Comparing minimum direct gaps across crystals of space group Imma

The following table covers 7 crystals of space group Imma. It shows their calculated minimum direct gaps, obtained with PBEsol in GPAW 26.7.0. These results rest on structures relaxed with PBE, which is another method than the one used here. Unlike the other columns, the mean atomic mass was not computed. It is simply read off from the formula. Not every crystal in this list is known to be makeable. Calculations like these do not settle that question, and some of the crystals exist only on paper.

| crystal | minimum direct gap (eV) | mean atomic mass (u) |
|---|---|---|
| SrZrO3 | 3.60 | 45 |
| SrHfO3 | 4.00 | 63 |
| ZnAlInO4 | 1.87 | 39 |
| MgAlInO4 | 2.40 | 33 |
| AlInCdO4 | 1.27 | 45 |
| CaBi2O4 | 1.73 | 75 |
| SrTiO3 | 1.87 | 37 |

SrHfO3 has the largest minimum direct gap in the table, 4.00 eV. At the other end, AlInCdO4 has the smallest minimum direct gap, 1.27 eV. The minimum direct gap does not follow the mean atomic mass in any obvious way. Neither one rises or falls with the other across the table.